**Computed formation energy and volume per atom across crystals of space group P-62m**

The table lists formation energy and volume per atom for 13 crystals of space group P-62m. All values were calculated with PBEsol in the unnamed plane-wave code.

| crystal | formation energy (eV/atom) | volume per atom (Å³) |
|---|---|---|
| NbVN2 | -1.298 | 9.58 |
| PtRu2 | 0.056 | 13.88 |
| Ti6Ga2B | -0.470 | 14.90 |
| ScCuSi | -0.726 | 15.06 |
| Sc3Al3Ga2Pt | -0.875 | 17.34 |
| CaAgP | -0.817 | 19.12 |
| Hf3As2S3 | -1.154 | 19.79 |
| HfAgSn | -0.157 | 20.10 |
| ThCoSn | -0.573 | 20.37 |
| ThCdIr | -0.571 | 21.70 |
| LuAgSn | -0.555 | 21.82 |
| LaCdPd | -0.670 | 23.00 |
| BaLiP | -0.901 | 24.82 |

The largest volume per atom belongs to BaLiP (24.82 Å³). The smallest volume per atom belongs to NbVN2 (9.58 Å³). Compare volume per atom with formation energy. No clear pattern emerges in this table. Compare Hf3As2S3 with HfAgSn. Their volume per atom values, 19.79 Å³ and 20.10 Å³, nearly match. Their formation energy values, -1.154 eV/atom and -0.157 eV/atom, clearly do not.